### Band gaps, computed for crystals of space group P3m1

Listed here are 10 crystals of space group P3m1 with their band gaps. The values come from calculations with r2SCAN0, run in VASP 6.6.1. The crystal structures had been relaxed with r2SCAN before these calculations. The mean atomic mass is not a calculated result. It follows from the chemical formula.

| crystal | band gap (eV) | mean atomic mass (u) |
|---|---|---|
| Hg3Te2S | 0.739 | 148 |
| In6Sb2AsP3 | 0.687 | 92 |
| AlGa2Sb3 | 1.738 | 89 |
| Ga5InAs6 | 1.780 | 76 |
| Ga5InP6 | 2.867 | 54 |
| MgCd2O3 | 2.527 | 50 |
| ZrSiC2 | 2.793 | 36 |
| InB2PN2 | 2.089 | 33 |
| GaB2PN2 | 2.451 | 25 |
| TiSiC2 | 2.761 | 25 |

The band gap and the mean atomic mass mostly move in opposite directions in this table. Ga5InP6 runs against this tendency: its band gap of 2.867 eV is larger than that of GaB2PN2 (2.451 eV), yet its mean atomic mass, 54 u, is higher than the 25 u of GaB2PN2. In the comparison of MgCd2O3 with InB2PN2, too, the tendency does not hold. With 2.527 eV, MgCd2O3 has the larger band gap of the two (InB2PN2: 2.089 eV), yet its mean atomic mass of 50 u is higher than the 33 u found for InB2PN2. In this set the band gap is largest for Ga5InP6 (2.867 eV) and smallest for In6Sb2AsP3 (0.687 eV).